Computed values of maximum gap near the Fermi level and outward shift of the neighbours for point defects in crystals that contain phosphorus

The following table contains maximum gap near the Fermi level and outward shift of the neighbours for 12 point defects in crystals that contain phosphorus. The values were calculated with VASP 6.6.1 at the PBEsol level.

| crystal | crystal structure | defect | max. gap near the Fermi level (eV) | mean outward shift of neighbours (Å) |
|---|---|---|---|---|
| B6PN5 | R3 | B-on-P antisite, cell of 48 atoms | 2.747 | −0.1 |
| Li8P2BrCl | P2/m | P vacancy (site 2 of 2), cell of 23 atoms | 0.637 | 0.0 |
| Al6InAs2P5 | Imm2 | P vacancy (site 1 of 5), cell of 27 atoms | 0.468 | −0.1 |
| AlGa2In2P5 | Cm | P vacancy (next to 1 Al, 2 Ga and 1 In), cell of 29 atoms | 0.550 | −0.2 |
| TiP2S6 | Fdd2 | Ti vacancy, cell of 35 atoms | 0.926 | −0.1 |
| Ga4As3P | P-43m | As-on-P antisite, cell of 32 atoms | 0.715 | 0.1 |
| Sr3GaP3 | Cmce | Sr vacancy (7-fold site), cell of 27 atoms | 0.880 | −0.1 |
| Ga2In3AsP4 | R3m | As-on-P antisite (site 4 of 4), cell of 30 atoms | 0.450 | 0.1 |
| In4Sb3P | Pmm2 | Sb vacancy (site 2 of 2), cell of 31 atoms | 0.311 | −0.1 |
| AlGa2InP4 | I-42m | Ga-on-In antisite, cell of 32 atoms | 1.435 | −0.1 |
| Al5GaAs2P4 | Cm | As vacancy (next to 2 Al and 2 Ga), cell of 35 atoms | 0.623 | −0.3 |
| AlGa2AsP2 | Cm | P-on-As antisite, cell of 36 atoms | 1.386 | −0.1 |

The maximum gap near the Fermi level ranges from 0.311 eV for the Sb vacancy in In4Sb3P to 2.747 eV for the B-on-P antisite in B6PN5. The outward shift of the neighbours and the maximum gap near the Fermi level do not appear to be related in any clear way here.